**Calculated work function, surface energy and density of states near the Fermi level of films that contain strontium**

I ran PBE calculations in SIESTA for 8 films that contain strontium, and the table gives the resulting work function, surface energy and density of states near the Fermi level.

```
crystal	crystal structure	film	work function (eV)	surface energy (J/m²)	DOS within 0.2 eV of the Fermi level (states/eV per atom)
SrHfRu2Ge2(100)	Pmn2_1	6.6 Å	2.91	1.20	0.486
SrCu2O3(100)	Cmmm	4.0 Å	4.40	0.94	0.597
Sr4PdPb(100)	Pmn2_1	10.7 Å	1.31	0.58	0.611
SrSi(001)	Cmcm	8.1 Å	2.40	0.73	0.638
SrAlCdSi2(11-20)	P3m1	8.6 Å	3.74	0.79	0.682
SrHfZn2(110)	P4/mmm	9.8 Å	1.88	0.99	0.714
Ba4Sr(100)	I4/m	16.2 Å	0.71	0.60	0.902
BaSrMg2(010)	Cm	6.1 Å	1.33	0.64	0.977
```

As a rule, though not without exceptions, a larger work function goes together with a higher surface energy in this table. One departure from the trend: SrCu2O3(100) has a larger work function than SrHfRu2Ge2(100) (4.40 eV versus 2.91 eV), while its surface energy is lower (0.94 J/m² versus 1.20 J/m²). Of the crystals listed, SrHfRu2Ge2(100) has the highest surface energy, at 1.20 J/m², while Sr4PdPb(100) has the lowest, at 0.58 J/m².